The shear modulus and mean nearest-neighbour distance of 14 crystals of space group P-6m2 were calculated with PET-MAD-S 1.6, using UPET 0.3.1, and are collected in the table. The mean atomic mass needs no calculation beyond the formula itself.

| crystal | mean atomic mass (u) | shear modulus (GPa) | mean nearest-neighbour distance (Å) |
|---|---|---|---|
| La2Se2S | 94 | 10.01 | 2.916 |
| LiY6Sc | 73 | 15.23 | 3.465 |
| Ca2Y2P2C | 47 | 23.01 | 2.651 |
| La2BrNF2 | 68 | 23.49 | 2.539 |
| La2TiS2N2 | 60 | 28.66 | 2.424 |
| Ba2AuPtAs2 | 136 | 29.79 | 2.852 |
| Ti12GaIn2Sn | 62 | 48.81 | 2.884 |
| Ta2SeS | 118 | 54.77 | 2.531 |
| Ta2Nb3C5 | 70 | 79.45 | 2.268 |
| TaNbB2 | 74 | 96.66 | 2.225 |
| Zr2Mo3N5 | 54 | 131.06 | 2.203 |
| TaNbCN | 75 | 136.85 | 2.223 |
| HfTi5N6 | 42 | 188.04 | 2.138 |
| Ta2NbN3 | 83 | 220.89 | 2.216 |

The shear modulus ranges from 10.01 GPa for La2Se2S to 220.89 GPa for Ta2NbN3. The shear modulus tends to fall as the mean nearest-neighbour distance rises. The tendency does not hold for Ti12GaIn2Sn and La2BrNF2. Although Ti12GaIn2Sn has the larger mean nearest-neighbour distance of the two (2.884 Å, 2.539 Å), its shear modulus of 48.81 GPa is higher than the 23.49 GPa of La2BrNF2. The mean shear modulus is 133.46 GPa over the 4 crystals that contain niobium and 55.29 GPa over the remainder. Zr2Mo3N5 and Ta2NbN3 have nearly the same mean nearest-neighbour distance (2.203 Å and 2.216 Å) but clearly different shear moduli (131.06 GPa and 220.89 GPa).